Here we turn to 16 crystals that contain sodium. Their formation energy, Young's modulus and minimum optical phonon frequency, as listed in the table, come from calculations with PET-OMAD-S performed in UPET.

```
crystal,formation energy (eV/atom),Young's modulus (GPa),min. optical phonon at Γ (cm⁻¹)
Na2Mg3P2S (P4/mmm),-0.5811,74.69,95.4
NaInS2 (R-3m),-0.9140,72.95,121.2
NaScTeS (R3m),-1.4437,65.90,119.3
Na2LiInP2 (P-4m2),-0.4832,60.92,94.3
NaZn3 (Cu3Au type),0.1583,55.98,67.8
Na2InCuP2 (P-4m2),-0.2673,55.79,74.8
Na2Nb3TeS6 (P-62m),-1.1701,53.93,19.3
NaLiLa2Se4 (P4/mmm),-1.6067,50.90,-134.5
NaLiSe (P4/nmm),-1.1697,50.82,99.5
Na3BiSe4 (Cmmm),-0.6047,37.32,44.6
NaAg4Sb2 (R-3m),-0.0807,36.81,39.3
NaPb3 (Cu3Au type),-0.1298,35.47,37.3
NaMgBi (P4/nmm),-0.4208,34.54,57.3
Na2Ag3Cl5 (C2/m),-0.9796,32.60,42.6
Na3PSe3 (P2_13),-0.7631,26.77,50.5
Na3BiSe4 (I-43m),-0.6341,19.49,50.5
```

At the upper end of the formation energy values stands NaZn3 with 0.1583 eV/atom. The lower end is held by NaLiLa2Se4, with −1.6067 eV/atom. No clear relation between Young's modulus and formation energy emerges from this table.

Among the phonon frequencies tabulated here, those with a negative sign should be read as imaginary. An imaginary frequency signals that the structure cannot be stable in this form. It should be kept in mind that calculations like these cannot tell whether all of the crystals can be made. Several exist only on paper.